## Volume per atom, longitudinal speed of sound and Young's modulus of crystals that contain nitrogen

Below are volume per atom, longitudinal speed of sound and Young's modulus of 16 crystals that contain nitrogen. They come from MACE-MPA-0+D3(BJ) calculations run in MACE.

```
crystal       structure  volume per atom (Å³)  longitudinal speed of sound (km/s)  Young's modulus (GPa)
Ba2C2S2IN2Cl         Pm                25.960                               3.497                  26.00
BaCSIN           P2_1/m                27.122                               3.253                  28.03
Li3NO4             Pnma                 9.178                               7.195                  94.22
In4PN3            P-43m                17.591                               5.088                  98.44
HfGeN2O              Cm                15.409                               4.720                 111.40
ZrTiSi2N4O2          P1                14.288                               6.807                 114.36
AlGa2In3N6           P1                13.160                               6.058                 176.13
Zr3Hf3SN6O2          Cm                12.645                               5.811                 188.80
Y2AlGa2N5          R-3m                11.084                               7.068                 222.23
Y7ScIn4N12       I4/mmm                13.707                               6.769                 259.87
Y5Sc3In4N12       I-4m2                13.143                               7.256                 290.25
Y2ScInN4           P2/m                13.107                               7.325                 293.60
LuAl2CNO           R-3m                11.641                               7.372                 298.70
YSc7In4N12         I4mm                12.007                               7.769                 313.28
Sc2AlInN4          Pmmm                10.949                               8.537                 338.55
HfSi5N8            R-3m                 9.116                              10.108                 518.03
```

HfSi5N8 has the highest Young's modulus in the table, at 518.03 GPa. Ba2C2S2IN2Cl has the lowest, at 26.00 GPa. Crystals with a higher Young's modulus mostly have a higher longitudinal speed of sound as well.

One exception involves Zr3Hf3SN6O2 and Li3NO4. Of the two, Zr3Hf3SN6O2 has the higher Young's modulus, 188.80 GPa to 94.22 GPa. Its longitudinal speed of sound, at 5.811 km/s, is lower than the 7.195 km/s of Li3NO4. The mean Young's modulus is 80.94 GPa among the 3 crystals that contain sulfur. It is 240.70 GPa among the others.